Calculated density and formation energy are given for 13 crystals that contain mercury. The calculations were done with PET-OMAD-S in UPET 0.3.1.

| crystal | structure | density (g/cm³) | formation energy (eV/atom) |
|---|---|---|---|
| HgAl2Se4 | I-4 | 5.3 | -0.6665 |
| BeCd2HgS4 | Pm | 5.4 | -0.5945 |
| Zn2HgSe3 | Imm2 | 6.5 | -0.5084 |
| Cd7HgTe2Se6 | Amm2 | 6.0 | -0.4646 |
| MgHg3Se2S2 | Cm | 6.7 | -0.4520 |
| Cd2HgTe2Se | P3m1 | 6.5 | -0.3326 |
| HgPb3Se4 | P-43m | 6.6 | -0.2472 |
| HgSnTeSe | R3m | 8.3 | -0.2353 |
| HgPbAsBr | R3m | 6.6 | -0.1475 |
| Hg6Te2SeS3 | P3m1 | 7.8 | -0.1413 |
| Hg5Te4S | Imm2 | 7.9 | -0.1341 |
| Hg2TeS | P4/mmm | 9.7 | -0.0043 |
| ScInHgC2 | P-4m2 | 7.3 | 0.8779 |

When the crystals are compared, a higher density is usually matched by a higher formation energy. Against this tendency, the formation energy of HgSnTeSe (-0.2353 eV/atom) is lower than that of ScInHgC2 (0.8779 eV/atom), although HgSnTeSe has a higher density (8.3 g/cm³ against 7.3 g/cm³). The crystals that contain selenium number 8. A mean formation energy of -0.3810 eV/atom is found for them, against -0.0005 eV/atom for the rest.